The table below lists the minimum optical phonon frequency and longitudinal speed of sound of 11 crystals that contain cobalt, calculated with PET-OMat-S in UPET.

| crystal | structure | min. optical phonon at Γ (cm⁻¹) | longitudinal speed of sound (km/s) |
|---|---|---|---|
| CoMoSiGe | Pmm2 | 48.65 | 5.51 |
| CoPd5Ge3 | Amm2 | 56.51 | 4.52 |
| FeCo2Pd | P-6m2 | 74.73 | 4.88 |
| CoPtSi2 | Pmn2_1 | 83.29 | 5.54 |
| SmCoPF | P4/nmm | 86.70 | 5.56 |
| Co4Ni5Cu3 | Pmm2 | 101.66 | 5.64 |
| FeCo2Ni2 | I4/mmm | 104.53 | 5.49 |
| TaInCoRu | P4mm | 104.78 | 4.65 |
| Co3NiSi2 | P2_1/m | 136.68 | 6.74 |
| MnFeCo2 | Pmmm | 166.22 | 5.35 |
| CoNiCu2 | I-4m2 | 187.16 | 5.38 |

The highest longitudinal speed of sound in the table belongs to Co3NiSi2 (6.74 km/s), the lowest to CoPd5Ge3 (4.52 km/s). Here the minimum optical phonon frequency varies without clear regard to the longitudinal speed of sound. The 3 crystals that contain silicon have a mean longitudinal speed of sound of 5.93 km/s, while the others average 5.18 km/s. With a longitudinal speed of sound of 5.51 km/s for CoMoSiGe and 5.49 km/s for FeCo2Ni2, the two crystals are almost equal in this respect. Their minimum optical phonon frequency, however, is 48.65 cm⁻¹ and 104.53 cm⁻¹.